For this table we took 7 crystals of space group R-3m and ran AM05 calculations in VASP 6.6.1 to get their degree of spin polarisation near the Fermi level, density of states near the Fermi level and net spin moment per atom. Before any of this, the crystal structures had been relaxed with PBEsol. The mean atomic mass was simply worked out from each formula and was not part of the calculated results.

| crystal | mean atomic mass (u) | degree of spin polarisation (%) | DOS within 0.2 eV of the Fermi level (states/eV per atom) | net moment per atom (μB) |
|---|---|---|---|---|
| NaTiSe2 | 57 | 18 | 0.61 | 0.10 |
| Co3Ge2S2 | 55 | 3 | 0.69 | 0.02 |
| Fe3Ni4Pt | 75 | 67 | 1.05 | 1.33 |
| MnFe3 | 56 | 52 | 1.21 | 1.82 |
| FeCo | 57 | 37 | 1.29 | 2.00 |
| Fe2AsBr | 67 | 61 | 1.42 | 1.00 |
| Fe2SbBr | 78 | 63 | 1.50 | 1.24 |

- When we lined up degree of spin polarisation near the Fermi level against mean atomic mass, the crystals with a higher degree of spin polarisation near the Fermi level mostly had a higher mean atomic mass too, though not in every case.
- MnFe3 and NaTiSe2 were among the cases that broke the trend. With 52 %, MnFe3 had a degree of spin polarisation near the Fermi level that was higher than the 18 % of NaTiSe2, and still its mean atomic mass of 56 u was lower than the 57 u of NaTiSe2.
- Fe3Ni4Pt stood out with the highest degree of spin polarisation near the Fermi level of the set, 67 %, and Co3Ge2S2 with the lowest degree of spin polarisation near the Fermi level, 3 %.